**The formation energy, mean nearest-neighbour distance and band gap of crystals of 5 elements**

Using PBEsol in the unnamed code, we calculated the formation energy, mean nearest-neighbour distance and band gap of 10 crystals of 5 elements, and the results are collected in the table below.

| crystal | formation energy (eV/atom) | mean nearest-neighbour distance (Å) | band gap (eV) |
|---|---|---|---|
| KNaAlGaTe4 (I222) | −0.656 | 2.8421 | 0.796 |
| Zr3Mn3Ir3SiGe2 (Imm2) | −0.477 | 2.6313 | 0.404 |
| AlAgSiTe2Se2 (C2) | −0.337 | 2.4380 | 1.454 |
| ScAlGa4In2S12 (P1) | −0.797 | 2.3614 | 1.150 |
| Co3Ni3Sn4TeS3 (Cm) | −0.339 | 2.3155 | 0.000 |
| Y4Cu4SeS3O4 (I4mm) | −2.081 | 2.2925 | 1.500 |
| MgCu2SiSe2S2 (Fmm2) | −0.630 | 2.2573 | 1.205 |
| ZrHfSn2Pb4O12 (Amm2) | −1.998 | 2.1266 | 2.314 |
| BaAl2Pb3Bi2O12 (I4mm) | −1.645 | 2.1164 | 0.000 |
| ZrHfNbVO8 (I-4) | −2.981 | 1.9394 | 0.000 |

AlAgSiTe2Se2 has the highest formation energy in the table, −0.337 eV/atom, and ZrHfNbVO8 the lowest formation energy, −2.981 eV/atom. As a loose trend, the formation energy is higher in those crystals whose mean nearest-neighbour distance is larger. One pair that breaks the pattern is KNaAlGaTe4 and Co3Ni3Sn4TeS3. Although KNaAlGaTe4 has a larger mean nearest-neighbour distance (2.8421 Å, compared with 2.3155 Å for Co3Ni3Sn4TeS3), its formation energy is lower (−0.656 eV/atom, compared with −0.339 eV/atom). Among the 4 crystals that contain oxygen, the mean formation energy comes to −2.176 eV/atom, whereas the other crystals average −0.539 eV/atom.